## Calculated volume per atom and density of crystals of space group Pnma

Calculated values of volume per atom and density follow for 9 crystals of space group Pnma. Method: PET-OMAD-S. Program: UPET 0.3.1. The mean atomic mass comes from the formula, not from the calculations.

| crystal | volume per atom (Å³) | mean atomic mass (u) | density (g/cm³) |
|---|---|---|---|
| BaH2 | 17.7 | 46.45 | 4.37 |
| CaH2 | 11.4 | 14.03 | 2.05 |
| PdB | 10.2 | 58.62 | 9.51 |
| SrCaGe | 29.5 | 66.78 | 3.76 |
| InF3 | 11.6 | 42.95 | 6.17 |
| RhGe | 14.8 | 87.77 | 9.84 |
| Ni4B3 | 8.2 | 38.17 | 7.78 |
| SrH2 | 14.2 | 29.88 | 3.48 |
| MgH2 | 8.1 | 8.77 | 1.80 |

On the whole, the volume per atom is larger where the mean atomic mass is higher. PdB and SrH2 are an exception. The mean atomic mass of PdB, 58.62 u, exceeds that of SrH2, 29.88 u, yet the volume per atom of PdB is smaller: 10.2 Å³ against 14.2 Å³. In the series MgH2 8.1 Å³, CaH2 11.4 Å³, SrH2 14.2 Å³, BaH2 17.7 Å³, one element moves down a group and the volume per atom rises at each step.